# Volume per atom and density of crystals that contain yttrium

The table lists 11 crystals that contain yttrium together with their volume per atom and density, as calculated with PBEsol in the unnamed plane-wave code. The mean atomic mass is not a calculated result. It follows directly from the formula.

```
crystal  structure  mean atomic mass (u)  volume per atom (Å³)  density (g/cm³)
YB2C2       P4/mbm                  26.9                   9.9             4.49
YAl3N4          Cm                  28.2                  12.2             3.85
La2Y4O9       C2/m                  51.8                  14.2             6.08
YB       rock salt                  49.9                  18.5             4.46
YAl3      P6_3/mmc                  42.5                  19.2             3.68
Y2AsN       P4/mmm                  66.7                  19.4             5.72
YCu      CsCl type                  76.2                  20.1             6.29
YAs      rock salt                  81.9                  23.7             5.73
YHg      CsCl type                 144.7                  24.6             9.76
YSe2      fluorite                  82.3                  25.7             5.32
YTe      rock salt                 108.3                  28.1             6.40
```

- On the whole, the mean atomic mass follows the density upward, although some crystals may not fit the trend.
- The trend does not hold for La2Y4O9 compared with YSe2. With 6.08 g/cm³ against 5.32 g/cm³, La2Y4O9 has the higher density, but its mean atomic mass of 51.8 u is lower than that of YSe2, which is 82.3 u.
- The lower density of YSe2 comes entirely from how much space its atoms need. Its volume per atom is 25.7 Å³, against 14.2 Å³ for La2Y4O9, which outweighs the heavier atoms of YSe2.
- YHg comes out on top for density with 9.76 g/cm³, while YAl3 sits at the bottom with 3.68 g/cm³.